### Calculated mean nearest-neighbour distance, Debye temperature, bulk modulus and formation energy of crystals of space group R3m

Listed below are 15 crystals of space group R3m with their mean nearest-neighbour distance, Debye temperature, bulk modulus and formation energy. All values were computed with SevenNet-l3i5 using SevenNet.

```
crystal	mean nearest-neighbour distance (Å)	elastic Debye temperature (K)	bulk modulus (GPa)	formation energy (eV/atom)
MgScZnAl3O8	1.958	710	173.8	-2.84
MgSc2O4	2.035	592	142.4	-3.20
ScZnInO4	2.054	440	139.5	-2.18
WMoC	2.124	353	239.6	-0.05
TiVSiC	2.186	549	195.9	-0.73
ZrNbC	2.235	367	149.9	-0.56
Hf2TiNb2C5	2.252	620	259.5	-0.81
Ga7As5N2	2.252	260	66.2	-0.14
Si11Ge3	2.384	461	86.4	0.01
Fe2Co2Ni	2.474	461	153.3	0.05
InBSb2	2.493	177	43.5	0.42
MgHgS2	2.505	204	47.5	-0.75
ZnSnAs2	2.541	202	49.5	-0.16
Al2SbAs	2.551	272	56.4	-0.30
AlGaIn2Sb4	2.754	176	35.4	-0.12
```

The table shows a broad positive relation between Debye temperature and bulk modulus: a higher Debye temperature usually accompanies a higher bulk modulus. The trend does not hold for MgSc2O4 relative to WMoC: Debye temperature 592 K against 353 K, bulk modulus 142.4 GPa against 239.6 GPa. The crystal with the higher Debye temperature thus has the lower bulk modulus. Within the table, the 3 crystals that contain oxygen show a mean Debye temperature of 581 K, compared with 342 K for those that do not.